**Density and product of resistivity and mean free path of crystals of space group Immm**

We calculate the density and product of resistivity and mean free path of 11 crystals of space group Immm. We use PBEsol and run the calculations in VASP. The table below shows the results.

```
crystal  density (g/cm³)  resistivity × mean free path (×10⁻¹⁶ Ω m²)
ZnCd3               8.19                                        11.4
ZrVB4               5.72                                        10.0
Sc2MnS3             3.97                                        12.4
HfNb2C3             9.75                                        10.1
Zr2TaC3             9.16                                        12.3
Zr2HfN3             9.57                                         7.5
Cu2Rh              10.40                                         7.3
TaMo3              12.28                                         8.3
LaY2Se3             6.27                                        12.1
TiTa2C3            11.60                                         8.7
La2YSe3             6.46                                        12.3
```

The density of TaMo3 is 12.28 g/cm³. This is the highest value here. The lowest value belongs to Sc2MnS3, at 3.97 g/cm³. As a rule, a higher density comes with a smaller product of resistivity and mean free path. The rule is a tendency, not a law. An exception is Zr2TaC3 against ZrVB4. Its density is higher (9.16 g/cm³ against 5.72 g/cm³), yet its product of resistivity and mean free path is larger (12.3 ×10⁻¹⁶ Ω m² against 10.0 ×10⁻¹⁶ Ω m²). We see the same break with TaMo3 and Cu2Rh. For TaMo3, the density is 12.28 g/cm³ and the product of resistivity and mean free path is 8.3 ×10⁻¹⁶ Ω m². For Cu2Rh, the density is 10.40 g/cm³ and the product of resistivity and mean free path is 7.3 ×10⁻¹⁶ Ω m². So TaMo3 has the higher density, yet its product of resistivity and mean free path is larger. The mean density is 11.01 g/cm³ for the 3 crystals that contain tantalum and 7.54 g/cm³ for all others. Compare HfNb2C3 with Zr2HfN3. The density is almost equal (9.75 g/cm³ and 9.57 g/cm³). The product of resistivity and mean free path is not (10.1 ×10⁻¹⁶ Ω m² and 7.5 ×10⁻¹⁶ Ω m²).